For this comparison I took 18 crystals of three elements and calculated their minimum direct gaps with PBEsol, using FLEUR MaX-R8.1. The structures themselves come from an earlier relaxation with PBE. No calculation lies behind the mean atomic mass. The formula fixes it.

```
crystal          structure  minimum direct gap (eV)  mean atomic mass (u)
GeSnTe2               R-3m                     0.23                   112
CsSnI3    cubic perovskite                     0.45                   126
ZnCd2Te3              P3m1                     0.49                   112
Sc3InN4             I4/mmm                     0.65                    38
HfSn3O8               Pmmm                     1.26                    55
Zn3SeS2               P3m1                     1.31                    57
NaBiO2                P4mm                     1.51                    66
NaBiS2                R-3m                     1.53                    74
K2PtCl6              Fm-3m                     1.74                    54
ScBN2                 P3m1                     2.04                    21
BaTiO3                P4mm                     2.33                    47
HfTiO4               P-4m2                     2.37                    48
CaTiO3                 R-3                     3.64                    27
YScO3                  R32                     4.36                    36
LuClO               P4/nmm                     4.36                    75
Li4BrCl3              R-3m                     4.86                    27
CaClF             P6_3/mmc                     5.40                    32
YScF6                P-3m1                     5.75                    31
```

Of all the crystals in the table, YScF6 has the largest minimum direct gap, 5.75 eV. The smallest minimum direct gap, 0.23 eV, belongs to GeSnTe2. The minimum direct gap and the mean atomic mass largely move against each other: the larger the one, the lower the other, as a rule. The rule does not hold for LuClO compared with Sc3InN4. Its minimum direct gap is larger (4.36 eV versus 0.65 eV), but its mean atomic mass is higher (75 u versus 38 u).